Using MACE with MACE-MPA-0, we calculated the minimum optical phonon frequency, mean nearest-neighbour distance and maximum zone-centre phonon frequency without LO shift of 9 crystals of space group P6/mmm, and the results are collected in the table.

| crystal | min. optical phonon at Γ (cm⁻¹) | mean nearest-neighbour distance (Å) | max. phonon at Γ, no LO shift (cm⁻¹) |
|---|---|---|---|
| Ag2P | -81.8 | 2.734 | 160 |
| LaNi3B2 | 113.1 | 2.302 | 494 |
| MgGa6Ir6 | -79.2 | 2.583 | 267 |
| ThNi2 | 75.1 | 2.593 | 195 |
| YSi2 | 111.1 | 2.607 | 363 |
| MoB2 | 332.1 | 1.981 | 768 |
| LaMg2Al3 | 83.3 | 2.910 | 357 |
| ThCd2 | 63.2 | 3.092 | 132 |
| LaYRu6Sn4 | -82.3 | 2.770 | 255 |

At 3.092 Å, the mean nearest-neighbour distance of ThCd2 is the largest listed. MoB2 sits at the other end with 1.981 Å. Mean nearest-neighbour distance and maximum zone-centre phonon frequency without LO shift tend to move in opposite directions here: where the mean nearest-neighbour distance is larger, the maximum zone-centre phonon frequency without LO shift is usually lower. For LaMg2Al3 (mean nearest-neighbour distance 2.910 Å, maximum zone-centre phonon frequency without LO shift 357 cm⁻¹) and ThNi2 (mean nearest-neighbour distance 2.593 Å, maximum zone-centre phonon frequency without LO shift 195 cm⁻¹), the tendency fails: the larger mean nearest-neighbour distance belongs to LaMg2Al3, yet its maximum zone-centre phonon frequency without LO shift is higher. The comparison of YSi2 with MgGa6Ir6 runs against the tendency too: mean nearest-neighbour distance is 2.607 Å for YSi2 and 2.583 Å for MgGa6Ir6, so YSi2 has the larger mean nearest-neighbour distance, but maximum zone-centre phonon frequency without LO shift is 363 cm⁻¹ for YSi2 and 267 cm⁻¹ for MgGa6Ir6, which makes it higher for YSi2. A negative phonon frequency in the table represents an imaginary frequency. This shows that the structure is not stable in its present form.